## Mean nearest-neighbour distance, transverse speed of sound and maximum zone-centre phonon frequency without LO shift of crystals of two elements

Calculated values of mean nearest-neighbour distance, transverse speed of sound and maximum zone-centre phonon frequency without LO shift for 14 crystals of two elements follow. All runs used rigid-ion Morse in LAMMPS 22 Jul 2025.

| crystal | mean nearest-neighbour distance (Å) | transverse speed of sound (km/s) | max. phonon at Γ, no LO shift (cm⁻¹) |
|---|---|---|---|
| CaO (rock salt) | 2.39 | 4.389 | 391 |
| CoO (rock salt) | 2.12 | 3.808 | 292 |
| ZrO2 (Pca2_1) | 2.11 | 5.081 | 890 |
| NiO (rock salt) | 2.09 | 4.147 | 356 |
| SnO2 (I4_1/amd) | 2.03 | 3.260 | 773 |
| ZnO (zinc blende) | 1.96 | 2.560 | 472 |
| TiO2 (P4_2/mnm) | 1.96 | 5.583 | 882 |
| ZnO (P4_2/mnm) | 1.95 | 2.285 | 723 |
| GeO2 (rutile) | 1.90 | 5.164 | 974 |
| Al2O3 (R-3c) | 1.82 | 5.761 | 926 |
| SiO2 (rutile) | 1.81 | 6.024 | 1038 |
| TiO2 (P3_221) | 1.78 | 2.783 | 951 |
| TiO2 (P3_121) | 1.78 | 2.777 | 952 |
| SiO2 (P6_222) | 1.60 | 2.909 | 1077 |

Knowing the transverse speed of sound of a crystal in this table says little about its maximum zone-centre phonon frequency without LO shift.